# Phosphorus-doped crystals that contain oxygen: distance to the site's neighbours, maximum gap near the Fermi level, substitution energy and maximum atomic spin moment

For each of 9 phosphorus-doped crystals that contain oxygen, the table shows the distance to the site's neighbours, maximum gap near the Fermi level, substitution energy and maximum atomic spin moment. These are calculated values (r2SCAN, the unnamed code).

| crystal | crystal structure | defect | mean distance to neighbours (Å) | max. gap near the Fermi level (eV) | substitution energy (eV) | max. spin moment of an atom (μB) |
|---|---|---|---|---|---|---|
| BiVO4 | I4_1/amd | P-doped, cell of 36 atoms | 2.221 | 1.07 | 5.803 | 0.432 |
| BaAl2O4 | P6_322 | P-doped, cell of 42 atoms | 2.300 | 3.08 | 7.145 | 0.432 |
| In2Ge2O7 | Fd-3m | P-doped, cell of 44 atoms | 2.292 | 0.27 | 6.824 | 0.287 |
| Ba2LaNbO6 | C2/m | P-doped, cell of 40 atoms | 2.538 | 1.44 | 6.676 | 0.497 |
| LiNbO3 | R-3 | P-doped, cell of 40 atoms | 2.583 | 1.28 | 6.696 | 0.443 |
| Li2O | antifluorite | P-doped, cell of 48 atoms | 2.275 | 3.69 | 7.702 | 0.400 |
| BeO | wurtzite | P-doped, cell of 72 atoms | 1.971 | 5.01 | 11.619 | 0.298 |
| YGaO3 | P6_3cm | P-doped, cell of 30 atoms | 2.162 | 0.82 | 7.427 | 0.304 |
| LiC2O2 | C2/m | P-doped, cell of 50 atoms | 1.518 | 1.17 | 0.816 | 0.137 |

P-doped Ba2LaNbO6 has the largest maximum atomic spin moment in the table, at 0.497 μB. P-doped LiC2O2 has the smallest maximum atomic spin moment, at 0.137 μB. Ordering the crystals by rising maximum atomic spin moment puts them roughly in order of rising distance to the site's neighbours too. Compare P-doped BiVO4 and P-doped In2Ge2O7. The maximum atomic spin moment is 0.432 μB for P-doped BiVO4 and 0.287 μB for P-doped In2Ge2O7, so P-doped BiVO4 has the larger maximum atomic spin moment. Still, its distance to the site's neighbours of 2.221 Å is smaller than the 2.292 Å of P-doped In2Ge2O7. All defects here are neutral, and their energies assume atoms are exchanged with the pure elements.